### Table of minimum direct gaps for crystals of space group Pmm2

We have now calculated the minimum direct gaps for 8 crystals of space group Pmm2, using PBE in SIESTA, and the results are collected in the table. The crystal structures were relaxed beforehand with PBEsol. The mean atomic mass is not a calculated result. It follows directly from the formula.

| crystal | mean atomic mass (u) | minimum direct gap (eV) |
|---|---|---|
| KHf2BiO6 | 70 | 3.38 |
| Hf3SnO8 | 65 | 2.81 |
| Ba2HfTiO6 | 60 | 2.72 |
| Sr2NbBiO6 | 57 | 2.03 |
| ZrHfGe2O8 | 45 | 1.18 |
| Nb2O5 | 38 | 2.05 |
| ZrTi2SnO8 | 36 | 2.37 |
| B4PN3 | 15 | 0.44 |

- On the whole, the minimum direct gap follows the mean atomic mass upward, although some crystals may not fit the trend.
- Sr2NbBiO6 and ZrTi2SnO8 go against this. The mean atomic mass of Sr2NbBiO6 is higher (57 u versus 36 u), but its minimum direct gap, 2.03 eV, is smaller than the 2.37 eV of ZrTi2SnO8.
- None of the other crystals reaches the minimum direct gap of KHf2BiO6, which is 3.38 eV, and none goes below that of B4PN3, which is 0.44 eV.

These calculations don't settle whether each crystal can be made. A few of them exist only on paper so far.